## Debye temperature, longitudinal speed of sound and minimum optical phonon frequency of crystals that contain niobium

Using UPET with PET-OMat-S, the Debye temperature, longitudinal speed of sound and minimum optical phonon frequency were calculated for 9 crystals that contain niobium. The table shows the results.

```
crystal     structure  elastic Debye temperature (K)  longitudinal speed of sound (km/s)  min. optical phonon at Γ (cm⁻¹)
TaNbMo2          Pmmm                         297.32                               5.079                            146.8
NbGaRhRu         P4mm                         319.42                               5.240                            111.1
TaNb4P5          C2/m                         347.13                               5.659                            -65.3
Nb8AlNi2Si       P422                         415.14                               6.028                            105.2
TaNbMo2C2        P3m1                         461.82                               6.176                             62.4
NbMoGe4        P4/mmm                         465.50                               5.807                            119.9
ZrNbW2N4         Pmm2                         570.28                               6.890                            153.8
Ta2NbVN4         Pmm2                         668.95                               7.469                            179.2
Nb3MoN4         P-6m2                         670.80                               8.050                            126.7
```

A higher Debye temperature mostly goes with a higher longitudinal speed of sound in this table. The tendency does not hold for NbMoGe4 and Nb8AlNi2Si: NbMoGe4 has the higher Debye temperature, 465.50 K against 415.14 K, but a lower longitudinal speed of sound, 5.807 km/s against 6.028 km/s. Averaged over the 3 crystals that contain nitrogen, the longitudinal speed of sound is 7.470 km/s, compared with 5.665 km/s for the rest. When reading the phonon frequencies below, treat any negative value as an imaginary frequency. Such a frequency shows that the structure is not stable in this form.